The following table gives density of states near the Fermi level, degree of spin polarisation near the Fermi level and net spin moment per atom for 11 crystals of space group P4/mmm. These are calculated values, obtained with GPAW 26.7.0 at the SCAN level. Structural relaxation was carried out separately, with PBEsol, prior to these calculations. The mean atomic mass is derived from the formula, not from the calculations.

```
crystal    mean atomic mass (u)  DOS within 0.2 eV of the Fermi level (states/eV per atom)  degree of spin polarisation (%)  net moment per atom (μB)
CoPd                       82.7                                                       0.77                             64.9                      1.16
CoNi6Pt                    75.8                                                       0.94                             64.7                      0.87
CoPt                      127.0                                                       0.72                             58.5                      1.22
FePd                       81.1                                                       0.56                             53.6                      1.72
MnCoNi6                    58.3                                                       0.60                             47.5                      1.24
CoSi                       43.5                                                       0.43                             43.9                      0.37
Fe2CoPd                    69.3                                                       0.41                             40.4                      2.03
CoAg                       83.4                                                       0.38                             37.1                      0.95
Mn6ZnSnC2                  53.8                                                       0.67                             25.8                      1.31
Al3CoCu2                   44.5                                                       0.17                             24.3                      0.12
Mn6ZnGaC2                  48.9                                                       0.62                             15.6                      1.33
```

Comparing net spin moment per atom with mean atomic mass across the table shows no obvious pattern. For net spin moment per atom, the extremes are Fe2CoPd at 2.03 μB and Al3CoCu2 at 0.12 μB, the former being the largest and the latter the smallest in the table.